**Table of density of states near the Fermi level, minimum optical phonon frequency, longitudinal speed of sound and elastic constant C12: crystals that contain hafnium**

The table lists density of states near the Fermi level, minimum optical phonon frequency, longitudinal speed of sound and elastic constant C12 for 11 crystals that contain hafnium, calculated with HSE06 in the unnamed plane-wave code.

| crystal | structure | DOS within 0.2 eV of the Fermi level (states/eV per atom) | min. optical phonon at Γ (cm⁻¹) | longitudinal speed of sound (km/s) | C12 (GPa) |
|---|---|---|---|---|---|
| HfMoSi | P-62m | 0.7 | 74.88 | 5.57 | 129.0 |
| HfNb3CN3 | Pm-3m | 0.4 | 135.09 | 7.54 | 172.4 |
| HfTa2SiC4 | P3m1 | 0.4 | 65.14 | 5.49 | 149.3 |
| HfV3C4 | Pm-3m | 0.4 | 184.18 | 8.56 | 138.2 |
| HfTa3CN3 | Pm-3m | 0.4 | 104.02 | 6.18 | 167.1 |
| HfTi3CN3 | Pm-3m | 0.3 | 206.90 | 8.50 | 149.6 |
| Hf2AlN | R-3m | 0.3 | 102.44 | 5.27 | 65.9 |
| ZrHf3N4 | P4/mmm | 0.3 | 110.81 | 6.40 | 249.3 |
| Zr3HfCN3 | Pm-3m | 0.2 | 170.49 | 7.73 | 122.3 |
| HfZn3Ga3 | R-3m | 0.2 | 53.55 | 4.41 | 53.6 |
| Hf3C2N | I4/mmm | 0.2 | 138.43 | 6.47 | 133.1 |

The highest longitudinal speed of sound belongs to HfV3C4 (8.56 km/s), the lowest to HfZn3Ga3 (4.41 km/s). A higher minimum optical phonon frequency tends to go with a higher longitudinal speed of sound.

Against this tendency, the minimum optical phonon frequency of HfTi3CN3 exceeds that of HfV3C4 (206.90 cm⁻¹ against 184.18 cm⁻¹), while its longitudinal speed of sound is lower: 8.50 km/s against 8.56 km/s. Averaged over the 7 crystals that contain carbon, the longitudinal speed of sound is 7.21 km/s. Over the remaining crystals it is 5.41 km/s.